## Crystals that contain gallium compared by mean nearest-neighbour distances

The values below are calculated with PBE in VASP 6.6.1 and cover the mean nearest-neighbour distances of 12 crystals that contain gallium. Unlike the other columns, the mean atomic mass comes directly from the formula rather than from the calculations.

```
crystal              mean atomic mass (u)  mean nearest-neighbour distance (Å)
GaIn3Sb2P2 (R3m)                     90.0                               2.6468
GaIn3Se6 (R3)                        88.8                               2.6681
GaB3As4 (P-43m)                      50.2                               2.1712
AlGa5Sb5N (Cm)                       83.2                               2.4506
AlGaBiAs (R3m)                       95.2                               2.5683
Al4GaInN6 (Pm)                       31.4                               1.9237
La2Ga5In5Co (I-4m2)                  96.9                               2.7790
Sc5GaN6 (P2/m)                       31.5                               2.2216
Ga3BAs4 (R3m)                        65.0                               2.3335
Al3GaIn4S12 (R3)                     49.7                               2.4436
GaHg (P2_13)                        135.2                               2.9747
AlGa3Se6 (Cm)                        71.0                               2.4569
```

A higher mean atomic mass largely goes together with a larger mean nearest-neighbour distance, though not for every pair of crystals. The tendency does not hold for AlGaBiAs and GaIn3Se6. With a mean atomic mass of 95.2 u, AlGaBiAs exceeds GaIn3Se6 (88.8 u) in this respect, but its mean nearest-neighbour distance of 2.5683 Å is smaller than that of GaIn3Se6, which is 2.6681 Å. The largest mean nearest-neighbour distance belongs to GaHg, with 2.9747 Å. At the other end, the mean nearest-neighbour distance of Al4GaInN6 is smallest, with 1.9237 Å.